# Maximum zone-centre phonon frequency without LO shift, minimum optical phonon frequency, mean nearest-neighbour distance and formation energy calculated for crystals of space group I-4m2

Here the maximum zone-centre phonon frequency without LO shift, minimum optical phonon frequency, mean nearest-neighbour distance and formation energy of 10 crystals of space group I-4m2 are shown. Each value was calculated in UPET 0.3.1, with PET-OMAD-S as the method.

<table>
<tr><th>crystal</th><th>max. phonon at Γ, no LO shift (cm⁻¹)</th><th>min. optical phonon at Γ (cm⁻¹)</th><th>mean nearest-neighbour distance (Å)</th><th>formation energy (eV/atom)</th></tr>
<tr><td>Y2H2C</td><td>1456</td><td>142</td><td>2.201</td><td>-0.177</td></tr>
<tr><td>TaNb2VC4</td><td>683</td><td>31</td><td>2.167</td><td>-0.577</td></tr>
<tr><td>ScAl2Ga4SbN8</td><td>661</td><td>-51</td><td>1.961</td><td>-0.663</td></tr>
<tr><td>TiTa2NbC4</td><td>658</td><td>131</td><td>2.192</td><td>-0.782</td></tr>
<tr><td>Mg4SbNCl2</td><td>656</td><td>-213</td><td>2.398</td><td>-0.866</td></tr>
<tr><td>Mg4AsNCl2</td><td>630</td><td>-177</td><td>2.354</td><td>-1.002</td></tr>
<tr><td>Mg4PNCl2</td><td>618</td><td>-158</td><td>2.334</td><td>-1.033</td></tr>
<tr><td>YSc2GaN4</td><td>595</td><td>-132</td><td>2.220</td><td>-1.432</td></tr>
<tr><td>Al3As2P</td><td>419</td><td>83</td><td>2.419</td><td>-0.473</td></tr>
<tr><td>In7SbAs6</td><td>220</td><td>31</td><td>2.655</td><td>-0.173</td></tr>
</table>

The minimum optical phonon frequency ranges from -213 cm⁻¹ for Mg4SbNCl2 to 142 cm⁻¹ for Y2H2C. As a rule, crystals with a higher formation energy are seen to have a higher minimum optical phonon frequency as well, although there are exceptions. Not all crystals follow the trend, as Mg4SbNCl2 and YSc2GaN4 show. The formation energy is higher for Mg4SbNCl2 (-0.866 eV/atom versus -1.432 eV/atom), but the minimum optical phonon frequency of Mg4SbNCl2, -213 cm⁻¹, is lower than that of YSc2GaN4, -132 cm⁻¹. A further exception is found for In7SbAs6 and TiTa2NbC4. The higher formation energy is held by In7SbAs6 (-0.173 eV/atom against -0.782 eV/atom), yet its minimum optical phonon frequency is lower: 31 cm⁻¹ compared with 131 cm⁻¹ for TiTa2NbC4. Some frequencies in the table are printed with a minus sign. These are imaginary frequencies, and their presence shows that the structure cannot be stable in this form.